## Lattice parameter a and formation energy calculated for crystals of space group Fm-3m that contain bromine

For 8 crystals of space group Fm-3m that contain bromine, the lattice parameter a and formation energy were calculated with SevenNet-l3i5, using SevenNet 0.13.0. The results are given in the table below.

| crystal | a (Å) | formation energy (eV/atom) |
|---|---|---|
| K2WBr6 | 10.6469 | -1.15 |
| Cs2AgSbBr6 | 11.3627 | -1.18 |
| Li2AgSbBr6 | 11.1680 | -0.74 |
| Cs3LaBr6 | 12.7127 | -1.96 |
| Rb2AgSbBr6 | 11.2936 | -1.13 |
| K2AgSbBr6 | 11.2490 | -1.10 |
| Cs2TlBiBr6 | 12.1032 | -1.32 |
| K2ReBr6 | 10.6611 | -1.08 |

In most cases, a higher formation energy goes together with a smaller lattice parameter a. Comparing Li2AgSbBr6 with K2WBr6 shows an exception. The formation energy of Li2AgSbBr6 is higher (-0.74 eV/atom against -1.15 eV/atom), while its lattice parameter a is larger (11.1680 Å against 10.6469 Å).